## Ionisation energy, band gap and electron affinity for films that contain fluorine

The data set covers 8 films that contain fluorine. Their ionisation energy, band gap and electron affinity are computed values, from LDA calculations run in CP2K 2026.2. Before these calculations, all geometries had been optimised using PBEsol.

```json
[
  {"crystal": "K2MnF4(001)", "crystal structure": "I4/mmm", "film": "6.6 Å", "ionisation energy (eV)": 2.31, "band gap (eV)": 0.967, "electron affinity (eV)": 1.35},
  {"crystal": "AgHF2(11-20)", "crystal structure": "R-3m", "film": "3.7 Å", "ionisation energy (eV)": 6.73, "band gap (eV)": 2.256, "electron affinity (eV)": 4.48},
  {"crystal": "Cs2InAgF6(110)", "crystal structure": "Fm-3m", "film": "6.4 Å", "ionisation energy (eV)": 6.57, "band gap (eV)": 2.333, "electron affinity (eV)": 4.24},
  {"crystal": "CdF2(110)", "crystal structure": "fluorite", "film": "9.5 Å", "ionisation energy (eV)": 7.73, "band gap (eV)": 2.605, "electron affinity (eV)": 5.12},
  {"crystal": "KBrF6(11-20)", "crystal structure": "R-3", "film": "11.3 Å", "ionisation energy (eV)": 9.02, "band gap (eV)": 3.638, "electron affinity (eV)": 5.38},
  {"crystal": "CsHClF(010)", "crystal structure": "Ima2", "film": "10.3 Å", "ionisation energy (eV)": 6.71, "band gap (eV)": 4.667, "electron affinity (eV)": 2.04},
  {"crystal": "KF(110)", "crystal structure": "rock salt", "film": "15.0 Å", "ionisation energy (eV)": 5.90, "band gap (eV)": 4.862, "electron affinity (eV)": 1.04},
  {"crystal": "NaTlGeF6(110)", "crystal structure": "F-43m", "film": "8.8 Å", "ionisation energy (eV)": 7.93, "band gap (eV)": 5.106, "electron affinity (eV)": 2.82}
]
```

There is a broad tendency for a larger electron affinity to go with a higher ionisation energy. The trend does not hold for AgHF2(11-20) and NaTlGeF6(110). Although AgHF2(11-20) has the larger electron affinity of the two (4.48 eV versus 2.82 eV), its ionisation energy of 6.73 eV is lower than that of NaTlGeF6(110) (7.93 eV). Of the crystals listed, KF(110) has the smallest electron affinity (1.04 eV) and KBrF6(11-20) the largest (5.38 eV).